Calculated values of Drude plasma energy and mean nearest-neighbour distance for 6 crystals of three elements follow. All runs used PBEsol in VASP.

```
crystal     structure  Drude plasma energy (eV)  mean nearest-neighbour distance (Å)
TaNbMo2        P4/mmm                      8.12                                2.766
InAuPd   half-Heusler                      7.48                                2.706
HfTaB4           Immm                      7.14                                2.012
Hf3C2N          P-3m1                      5.49                                2.267
ZrTi2C3         P-3m1                      3.47                                2.198
Ti3SiN2          Amm2                      2.96                                2.083
```

The mean nearest-neighbour distance ranges from 2.012 Å for HfTaB4 to 2.766 Å for TaNbMo2. Mean nearest-neighbour distance and Drude plasma energy mostly rise together here. One exception: ZrTi2C3 has a larger mean nearest-neighbour distance than HfTaB4 (2.198 Å against 2.012 Å), while its Drude plasma energy is lower (3.47 eV against 7.14 eV).